## Calculated densities of states near the Fermi level for a set of crystals that contain phosphorus

I calculated the densities of states near the Fermi level of 7 crystals that contain phosphorus with PBEsol in SIESTA. The results are in the table. Before these calculations, the structures were relaxed with PBE, a different method. The mean atomic mass is not an output of the calculations but is fixed by the formula.

| crystal | structure | mean atomic mass (u) | DOS within 0.2 eV of the Fermi level (states/eV per atom) |
|---|---|---|---|
| MoP | WC type | 63.46 | 0.401 |
| Ga3Sb2P5 | I-4m2 | 60.76 | 0.168 |
| CaMgHf2P4 | P4/mmm | 68.16 | 0.252 |
| BaSrPd4P4 | C2/m | 77.45 | 0.393 |
| BaZrFe4P4 | C2/m | 57.58 | 0.625 |
| CaMgTi2P4 | P4/mmm | 35.50 | 0.333 |
| CaMgZr2P4 | P4/mmm | 46.34 | 0.276 |

I see no clear link between the density of states near the Fermi level and the mean atomic mass here. The density of states near the Fermi level ranges from 0.168 states/eV per atom for Ga3Sb2P5 to 0.625 states/eV per atom for BaZrFe4P4.

Whether each of these crystals can actually be made is not something these calculations show. Some are known only on paper.